## Crystals of space group P3m1: minimum optical phonon frequency and formation energy

The table below lists the minimum optical phonon frequency and formation energy of 18 crystals of space group P3m1, all calculated with r2SCAN in GPAW.

```
crystal,min. optical phonon at Γ (cm⁻¹),formation energy (eV/atom)
Mg3HgSe2S2,29.1,-1.2203
Zn2TeSe,47.7,-0.6786
Al2GaAs3,64.1,-0.5741
Zn2HgTe2Se,24.9,-0.4837
Al3SbAs2,40.1,-0.4775
Zn3HgTe4,23.4,-0.4617
HgCdTe2,23.6,-0.3886
CdHg2Te3,20.0,-0.3371
AlIn2SbAs2,35.8,-0.3358
Al2InBP4,55.7,-0.3096
Ga2BAs3,60.1,-0.1479
Si5Ge,90.2,0.0089
SiGe3,55.1,0.0293
SiGe,61.5,0.0340
Si5Sn,71.9,0.1067
Si2GeSn,61.2,0.1318
VGe2B,145.3,0.3323
GeC,107.1,0.8440
```

As a rule, though with exceptions, the minimum optical phonon frequency is higher where the formation energy is higher. CdHg2Te3 and Zn2TeSe go against this. CdHg2Te3 has the higher formation energy of the two (-0.3371 eV/atom against -0.6786 eV/atom), yet its minimum optical phonon frequency is lower: 20.0 cm⁻¹ against 47.7 cm⁻¹. A further exception: AlIn2SbAs2 has a higher formation energy than Al2GaAs3 (-0.3358 eV/atom and -0.5741 eV/atom), and still its minimum optical phonon frequency of 35.8 cm⁻¹ is lower than the 64.1 cm⁻¹ of Al2GaAs3. 6 of the crystals contain germanium. Their minimum optical phonon frequency averages 86.7 cm⁻¹, while the others come to 41.4 cm⁻¹. The minimum optical phonon frequency runs from 20.0 cm⁻¹ for CdHg2Te3 up to 145.3 cm⁻¹ for VGe2B.